**Crystals that contain nitrogen: band gap and formation energy**

For 10 crystals that contain nitrogen, we calculated the band gap and formation energy with r2SCAN, using VASP. The results are collected in the table below.

<table>
<tr><th>crystal</th><th>structure</th><th>band gap (eV)</th><th>formation energy (eV/atom)</th></tr>
<tr><td>Ga4B2As3N3</td><td>Cm</td><td>0.000</td><td>-0.0103</td></tr>
<tr><td>AlGaInN3</td><td>I4mm</td><td>0.484</td><td>-0.4060</td></tr>
<tr><td>Ta4WMo3N8</td><td>C2/m</td><td>0.000</td><td>-0.8013</td></tr>
<tr><td>Al2In4As3N3</td><td>P3m1</td><td>0.000</td><td>-0.2029</td></tr>
<tr><td>Y3Sc2InN6</td><td>Cm</td><td>0.895</td><td>-1.7025</td></tr>
<tr><td>ScAlN2</td><td>P4/mmm</td><td>1.136</td><td>-1.6502</td></tr>
<tr><td>Ta2Al3N3O4</td><td>I-4m2</td><td>0.000</td><td>-1.5584</td></tr>
<tr><td>In6P5N</td><td>P31m</td><td>0.350</td><td>-0.2833</td></tr>
<tr><td>Hf2N2O</td><td>P2</td><td>2.464</td><td>-2.4858</td></tr>
<tr><td>Y2Al3InN6</td><td>C2/m</td><td>1.905</td><td>-1.2031</td></tr>
</table>

As a rule, the band gap tends to be smaller where the formation energy is higher. Compare AlGaInN3 and Ta2Al3N3O4: AlGaInN3 has a higher formation energy, -0.4060 eV/atom against -1.5584 eV/atom, and still its band gap of 0.484 eV is larger than the 0.000 eV of Ta2Al3N3O4.